Here you'll find 7 crystals that contain silicon. For each, the shear modulus, formation energy and bulk modulus were calculated with LDA in GPAW.

```
crystal            shear modulus (GPa)  formation energy (eV/atom)  bulk modulus (GPa)
Si3SnC4 (P-43m)                 153.13                       0.080                 206
RuSi (CsCl type)                120.95                      -0.667                 286
TiBeSi (P6_3/mmc)               114.27                      -0.595                 152
SnSiO4 (I4_1md)                 107.97                      -2.432                 239
ZrSi (rock salt)                 51.06                      -0.759                 127
Si5Sn3 (P-4m2)                   42.91                       0.134                  71
SiSn (wurtzite)                  40.25                       0.146                  66
```

In most cases, the crystals with a higher bulk modulus show a lower formation energy. Si3SnC4 and ZrSi go against the trend. With 206 GPa against 127 GPa, Si3SnC4 has the higher bulk modulus, yet its formation energy of 0.080 eV/atom is higher than the -0.759 eV/atom of ZrSi. The formation energy ranges from -2.432 eV/atom for SnSiO4 up to 0.146 eV/atom for SiSn.